Computed maximum zone-centre phonon frequency without LO shift, longitudinal speed of sound, Young's modulus and mean nearest-neighbour distance of crystals of three elements

The following table collects the calculated maximum zone-centre phonon frequency without LO shift, longitudinal speed of sound, Young's modulus and mean nearest-neighbour distance of 16 crystals of three elements. The calculations were carried out in SevenNet 0.13.0 at the SevenNet-l3i5 level.

\begin{tabular}{lrrrrr}
\hline
crystal & structure & max. phonon at Γ, no LO shift (cm⁻¹) & longitudinal speed of sound (km/s) & Young's modulus (GPa) & mean nearest-neighbour distance (Å) \\
\hline
RbIn6Ag4 & P-6m2 & 113.38 & 2.58 & 20.56 & 3.00 \\
LaFeSe3 & cubic perovskite & 175.26 & 3.86 & 54.34 & 2.60 \\
SrRuSe3 & cubic perovskite & 175.90 & 3.48 & 13.11 & 2.73 \\
In2Ni3Bi2 & C2/m & 195.14 & 3.52 & 68.29 & 2.68 \\
CaCuSe2 & P4/mmm & 199.36 & 3.76 & 37.16 & 2.61 \\
HfFe2W & P4/mmm & 213.87 & 4.29 & 118.33 & 2.63 \\
CoAgSb4 & P2\_1/c & 234.48 & 3.45 & 44.81 & 2.58 \\
CrCo2Se4 & C2/m & 259.66 & 4.50 & 102.83 & 2.40 \\
Ni8Si7Ge & R3 & 363.87 & 5.69 & 82.04 & 2.37 \\
Zn3CdO4 & P-43m & 495.06 & 5.32 & 84.46 & 2.04 \\
Zr2VN3 & Immm & 522.54 & 7.65 & 279.02 & 2.18 \\
ScIn5N6 & R3 & 550.39 & 5.53 & 123.75 & 2.16 \\
Ta7CrN8 & P-3m1 & 618.10 & 5.94 & 362.64 & 2.22 \\
NbAlO4 & P2\_12\_12 & 789.73 & 8.07 & 231.73 & 1.94 \\
YAl3O6 & C2/m & 845.80 & 7.86 & 184.48 & 1.85 \\
SnSiO3 & Cm & 1061.04 & 4.24 & 76.64 & 1.81 \\
\hline
\end{tabular}

The highest Young's modulus in the table belongs to Ta7CrN8, with 362.64 GPa, and the lowest to SrRuSe3, with 13.11 GPa. Crystals with a higher Young's modulus tend to have a higher longitudinal speed of sound as well. The tendency does not hold for HfFe2W and Ni8Si7Ge. With a Young's modulus of 118.33 GPa, HfFe2W exceeds Ni8Si7Ge (82.04 GPa), but the longitudinal speed of sound of HfFe2W, 4.29 km/s, is lower than that of Ni8Si7Ge, 5.69 km/s. Of the crystals listed, 3 contain nitrogen. Their mean Young's modulus is 255.14 GPa, while that of the others is 86.06 GPa.